### The formation energy, mean nearest-neighbour distance and density of states near the Fermi level of crystals of space group P4/mmm that contain oxygen, calculated

Calculated values of formation energy, mean nearest-neighbour distance and density of states near the Fermi level follow for 14 crystals of space group P4/mmm that contain oxygen. Method: PBEsol. Program: VASP. The column of mean atomic mass needs no calculation, only the formula.

```
crystal     formation energy (eV/atom)  mean nearest-neighbour distance (Å)  mean atomic mass (u)  DOS within 0.2 eV of the Fermi level (states/eV per atom)
SrCoNO2                        -1.1203                                 2.01                    39                                                      0.744
SrGaCO2                        -0.6475                                 2.14                    40                                                      0.653
LaTiTeO2                       -1.9014                                 2.36                    69                                                      0.398
SrCaW2O6                       -2.4350                                 2.13                    59                                                      0.307
LiLaTa2O6                      -2.8096                                 2.15                    60                                                      0.274
BaNbPO2                        -1.9494                                 2.32                    59                                                      0.264
BaSrTa2O6                      -2.9855                                 2.18                    68                                                      0.237
La2NiBiO6                      -2.0000                                 2.12                    64                                                      0.236
Ba2TiTaO6                      -3.1416                                 2.17                    60                                                      0.213
Cd2Hg2SeO3                     -0.4415                                 2.28                    94                                                      0.176
Sr2Mn2O5                       -2.3276                                 2.05                    41                                                      0.123
Ca2TaBiO6                      -2.2287                                 2.22                    57                                                      0.113
SnPbSeO2                       -0.8446                                 2.35                    87                                                      0.085
SrGe2PbO6                      -1.9025                                 2.07                    54                                                      0.010
```

- At the top of the range in formation energy stands Cd2Hg2SeO3, with -0.4415 eV/atom. At the bottom stands Ba2TiTaO6, with -3.1416 eV/atom.
- In this set, the mean nearest-neighbour distance does not follow the formation energy in any clear way.
- Among the crystals, the 4 that contain tantalum average -2.7913 eV/atom in formation energy. The others average -1.5570 eV/atom.